## Crystals that contain aluminium: volume per atom and effective hole mass

Scope: 11 crystals that contain aluminium. Quantities: volume per atom and effective hole mass. All were calculated with PBE+D3(BJ) in GPAW.

| crystal | volume per atom (Å³) | hole mass (mₑ) |
|---|---|---|
| AlPTe2S2 (C2) | 28.3 | 0.8 |
| Al2TeSe (P-6m2) | 27.4 | 0.3 |
| Al3As2P (I-4m2) | 21.9 | 0.3 |
| Al2Ga3As2P3 (Cm) | 21.5 | 0.2 |
| AlInTeSe (Pm) | 29.5 | 0.2 |
| AlIn3Se4 (P3m1) | 27.9 | 0.2 |
| Al2SeS (P6_3mc) | 22.9 | 0.5 |
| Al2SbAs (Pmn2_1) | 25.7 | 0.3 |
| Al3Ga5Se8 (P3m1) | 24.5 | 0.3 |
| AlInS3 (Cm) | 20.7 | 0.8 |
| AlGa6InAs4P4 (P1) | 22.4 | 0.1 |

There is no clear trend between the volume per atom and the effective hole mass here. The volume per atom of AlInTeSe is the largest in the set (29.5 Å³). The volume per atom of AlInS3 is the smallest (20.7 Å³).